Crystals that contain silver: Fermi velocities

The table lists Fermi velocities for 8 crystals that contain silver, calculated with PBEsol in SIESTA. Structural relaxation was carried out in advance with PBE, and the values were calculated for those structures. The mean atomic mass is not a result of the calculations, but follows directly from the chemical formula.

```
crystal   structure  mean Fermi velocity (×10⁵ m/s)  mean atomic mass (u)
AgAu        WC type                          12.915                152.42
Al3Ag          R-3m                          10.117                 47.20
In2Ag           R3m                           9.747                112.50
Al2CuAg        Imm2                           9.104                 56.34
Al2CuAg         R3m                           8.143                 56.34
AlFeNiAg      F-43m                           3.616                 62.35
FeCoAgPb      F-43m                           2.837                107.46
TaAlAgRu      F-43m                           2.550                104.22
```

Of all the entries, AgAu reaches the highest Fermi velocity and TaAlAgRu the lowest, with 12.915 ×10⁵ m/s and 2.550 ×10⁵ m/s respectively. Sorting the crystals by mean atomic mass does not bring any clear order into their Fermi velocities.